Calculated maximum zone-centre phonon frequency without LO shift and transverse speed of sound of crystals that contain niobium

For 8 crystals that contain niobium, the table gives the maximum zone-centre phonon frequency without LO shift and transverse speed of sound, as calculated with r2SCAN in the unnamed code.

```
crystal             max. phonon at Γ, no LO shift (cm⁻¹)  transverse speed of sound (km/s)
TiNbC2 (I4_1/amd)                                  627.4                               5.9
Ti2TaNbC4 (P4/mmm)                                 679.3                               5.2
NbAlMoC (P-6m2)                                    633.7                               4.3
Ta3NbC4 (Cmmm)                                     670.5                               4.2
ZrHf2NbN4 (I-4m2)                                  531.8                               3.8
TaNbMo2 (Cmm2)                                     239.6                               2.6
TaNbSb2 (Imm2)                                     227.5                               2.3
TaNbBi2 (Imm2)                                     206.0                               1.9
```

In most cases, the crystal with the higher maximum zone-centre phonon frequency without LO shift also has the higher transverse speed of sound. An exception: the maximum zone-centre phonon frequency without LO shift of Ta3NbC4 is higher than that of TiNbC2 (670.5 cm⁻¹ against 627.4 cm⁻¹), but its transverse speed of sound is lower (4.2 km/s against 5.9 km/s). Similar maximum zone-centre phonon frequency without LO shift, different transverse speed of sound: TiNbC2 has 627.4 cm⁻¹ and 5.9 km/s, NbAlMoC has 633.7 cm⁻¹ and 4.3 km/s. Of all entries, Ti2TaNbC4 has the highest maximum zone-centre phonon frequency without LO shift and TaNbBi2 the lowest: 679.3 cm⁻¹ and 206.0 cm⁻¹. Of the crystals, 4 contain carbon. Their mean maximum zone-centre phonon frequency without LO shift is 652.7 cm⁻¹, against 301.2 cm⁻¹ for the others.